The table lists elastic constant C12, elastic constant C11, Debye temperature and Poisson's ratio for 16 crystals of three elements. All values were calculated with PBEsol in VASP.

\begin{tabular}{lrrrrr}
\hline
crystal & structure & C12 (GPa) & C11 (GPa) & elastic Debye temperature (K) & Poisson's ratio \\
\hline
NaLi2Sb & Heusler & 19.92 & 52.42 & 331 & 0.18 \\
Mg4TeSe3 & P3m1 & 37.41 & 64.28 & 218 & 0.36 \\
Zn3Te2S & P3m1 & 37.52 & 94.24 & 249 & 0.30 \\
LiCrS2 & P-3m1 & 46.65 & 154.60 & 483 & 0.23 \\
MgHfAs2 & I-42d & 49.76 & 69.58 & 158 & 0.41 \\
CsMgF3 & cubic perovskite & 51.85 & 110.71 & 394 & 0.26 \\
Pb5Se4S & I4/mmm & 58.02 & 94.11 & 211 & 0.26 \\
AlInSe3 & R-3 & 59.93 & 117.59 & 252 & 0.34 \\
SrCo2Si2 & I4/mmm & 69.22 & 210.88 & 463 & 0.19 \\
Li2AlRu & F-43m & 77.07 & 116.89 & 427 & 0.30 \\
AlGa3S6 & R3 & 80.39 & 162.64 & 389 & 0.33 \\
Sc3InN4 & P4/mmm & 88.93 & 409.35 & 734 & 0.22 \\
GeSnO3 & cubic perovskite & 95.61 & 316.50 & 501 & 0.30 \\
ZnSnN2 & P3m1 & 113.03 & 238.44 & 425 & 0.31 \\
TaAlFe2 & Heusler & 140.01 & 440.98 & 532 & 0.24 \\
HfPtSi & half-Heusler & 141.50 & 248.41 & 307 & 0.32 \\
\hline
\end{tabular}

The elastic constant C11 spans from 52.42 GPa for NaLi2Sb to 440.98 GPa for TaAlFe2. The elastic constant C11 and the elastic constant C12 tend to rise together. Crystals with a higher elastic constant C11 mostly have a higher elastic constant C12.

LiCrS2 and Pb5Se4S form an exception. LiCrS2 has a higher elastic constant C11 (154.60 GPa against 94.11 GPa). Its elastic constant C12 is lower all the same (46.65 GPa against 58.02 GPa). Zn3Te2S and MgHfAs2 form another exception. Zn3Te2S has the higher elastic constant C11, at 94.24 GPa against 69.58 GPa. Yet its elastic constant C12 is lower, at 37.52 GPa against 49.76 GPa.